## Substitution energy, change in volume per atom, density of states near the Fermi level and distance to the site's neighbours computed for zinc-doped crystals

We calculated the substitution energy, change in volume per atom, density of states near the Fermi level and distance to the site's neighbours of 12 zinc-doped crystals with LDA, using VASP 6.6.1, and the results are collected in the following table.

```json
[
  {"crystal": "Ti3Hg", "crystal structure": "Cu3Au type", "defect": "Zn-doped, cell of 32 atoms", "substitution energy (eV)": 0.04, "change in volume (%)": -1.1, "DOS within 0.4 eV of the Fermi level (states/eV per atom)": 1.28, "mean distance to neighbours (Å)": 2.78},
  {"crystal": "AuPd", "crystal structure": "R-3m", "defect": "Zn-doped, cell of 32 atoms", "substitution energy (eV)": -1.10, "change in volume (%)": -0.8, "DOS within 0.4 eV of the Fermi level (states/eV per atom)": 0.59, "mean distance to neighbours (Å)": 2.75},
  {"crystal": "TiMoSi2", "crystal structure": "Pmm2", "defect": "Zn-doped, cell of 32 atoms", "substitution energy (eV)": 1.03, "change in volume (%)": 0.0, "DOS within 0.4 eV of the Fermi level (states/eV per atom)": 0.50, "mean distance to neighbours (Å)": 2.74},
  {"crystal": "LaNiBN", "crystal structure": "P4/nmm", "defect": "Zn-doped, cell of 32 atoms", "substitution energy (eV)": 1.25, "change in volume (%)": 1.1, "DOS within 0.4 eV of the Fermi level (states/eV per atom)": 0.41, "mean distance to neighbours (Å)": 2.17},
  {"crystal": "Al8Cu3Ru", "crystal structure": "C222", "defect": "Zn-doped, cell of 36 atoms", "substitution energy (eV)": 0.53, "change in volume (%)": 0.9, "DOS within 0.4 eV of the Fermi level (states/eV per atom)": 0.39, "mean distance to neighbours (Å)": 2.59},
  {"crystal": "CoNi3Si8", "crystal structure": "Pmmm", "defect": "Zn-doped, cell of 24 atoms", "substitution energy (eV)": 3.33, "change in volume (%)": 3.7, "DOS within 0.4 eV of the Fermi level (states/eV per atom)": 0.29, "mean distance to neighbours (Å)": 2.44},
  {"crystal": "LiHg3", "crystal structure": "P6_3/mmc", "defect": "Zn-doped, cell of 24 atoms", "substitution energy (eV)": 1.46, "change in volume (%)": 0.7, "DOS within 0.4 eV of the Fermi level (states/eV per atom)": 0.27, "mean distance to neighbours (Å)": 3.02},
  {"crystal": "CoSi2", "crystal structure": "fluorite", "defect": "Zn-doped, cell of 24 atoms", "substitution energy (eV)": 2.51, "change in volume (%)": 2.4, "DOS within 0.4 eV of the Fermi level (states/eV per atom)": 0.24, "mean distance to neighbours (Å)": 2.43},
  {"crystal": "PdPtSi2", "crystal structure": "Pmn2_1", "defect": "Zn-doped, cell of 32 atoms", "substitution energy (eV)": -0.23, "change in volume (%)": -0.2, "DOS within 0.4 eV of the Fermi level (states/eV per atom)": 0.23, "mean distance to neighbours (Å)": 2.62},
  {"crystal": "LiAlPI", "crystal structure": "R3m", "defect": "Zn-doped, cell of 28 atoms", "substitution energy (eV)": -0.07, "change in volume (%)": 1.1, "DOS within 0.4 eV of the Fermi level (states/eV per atom)": 0.20, "mean distance to neighbours (Å)": 2.32},
  {"crystal": "Al10WMo", "crystal structure": "P312", "defect": "Zn-doped, cell of 36 atoms", "substitution energy (eV)": 0.35, "change in volume (%)": -0.3, "DOS within 0.4 eV of the Fermi level (states/eV per atom)": 0.20, "mean distance to neighbours (Å)": 2.74},
  {"crystal": "Co3NiSi8", "crystal structure": "Pmmm", "defect": "Zn-doped, cell of 24 atoms", "substitution energy (eV)": 3.00, "change in volume (%)": 2.6, "DOS within 0.4 eV of the Fermi level (states/eV per atom)": 0.19, "mean distance to neighbours (Å)": 2.42}
]
```

For most of the crystals, a higher substitution energy goes together with a larger change in volume per atom. One departure from the trend involves Zn-doped TiMoSi2 and Zn-doped LiAlPI: Zn-doped TiMoSi2 has the higher substitution energy of the two (1.03 eV versus −0.07 eV) but the smaller change in volume per atom (0.0 % versus 1.1 %). Those 3 crystals that contain cobalt show a mean substitution energy of 2.95 eV, whereas the others show 0.36 eV. The substitution energy is highest for Zn-doped CoNi3Si8 (3.33 eV) and lowest for Zn-doped AuPd (−1.10 eV). All defects are neutral, and their energies refer to the exchange of atoms with the pure elements.